### Calculated surface energy and mean nearest-neighbour distance for films with (110) faces

The table lists surface energy and mean nearest-neighbour distance for 10 films with (110) faces, calculated with MEAM in LAMMPS.

\begin{tabular}{lrrrr}
\hline
crystal & crystal structure & film & surface energy (J/m²) & mean nearest-neighbour distance (Å) \\
\hline
AlN(110) & rock salt & 21.5 Å & 2.699 & 2.022 \\
AlCo(110) & CsCl type & 6.0 Å & 1.760 & 2.397 \\
MnCoNi2(110) & Pmmm & 8.3 Å & 1.590 & 2.465 \\
AlNi(110) & CsCl type & 12.2 Å & 1.650 & 2.490 \\
TiCo(110) & CsCl type & 16.6 Å & 2.777 & 2.505 \\
NiPt(110) & P4/mmm & 9.5 Å & 2.179 & 2.592 \\
Pd(110) & fcc & 8.2 Å & 1.727 & 2.663 \\
Rh(110) & fcc & 10.7 Å & 2.923 & 2.683 \\
Ir(110) & fcc & 8.1 Å & 3.059 & 2.711 \\
Ca(110) & fcc & 7.8 Å & 0.475 & 3.838 \\
\hline
\end{tabular}

In this table, surface energy and mean nearest-neighbour distance show no clear relation to each other.